Below you will find formation energies of 15 crystals that contain carbon. The numbers come from PBEsol calculations run in Quantum ESPRESSO 7.5. The mean atomic mass column is worked out from the formula and is not an output of the calculations.

| crystal | structure | formation energy (eV/atom) | mean atomic mass (u) |
|---|---|---|---|
| TiSiCO6 | P2 | -2.26 | 20.4 |
| Zr3Hf3CN5 | P31m | -1.74 | 74.3 |
| Zr3Ti3C2N4 | Pmm2 | -1.59 | 41.4 |
| Zr6As5C | C2/m | -1.11 | 77.8 |
| Ti3Mo2C2N3 | R3m | -1.00 | 40.2 |
| Zr2Nb3SiCN3 | Cm | -0.97 | 54.3 |
| Hf2TaC3 | I4/mmm | -0.93 | 95.7 |
| Nb2MoCN2 | P-6m2 | -0.79 | 53.6 |
| Ta2Cr2CN3 | C2/m | -0.74 | 65.0 |
| ZrVC2 | R-3m | -0.64 | 41.5 |
| Ti3Nb3C4 | P-3m1 | -0.60 | 47.0 |
| Zr2Al3C4 | P6_3/mmc | -0.52 | 34.6 |
| HfSi3Ge3C | Pmm2 | 0.10 | 61.6 |
| Mg3NiC4 | Immm | 0.25 | 22.5 |
| HfGeSnC | R3m | 0.45 | 95.5 |

We could not find any clear link between mean atomic mass and formation energy in these results. Crystals that contain titanium (4 of them) average -1.36 eV/atom in formation energy, compared with -0.60 eV/atom for the remainder. HfGeSnC comes out on top for formation energy with 0.45 eV/atom, while TiSiCO6 sits at the bottom with -2.26 eV/atom.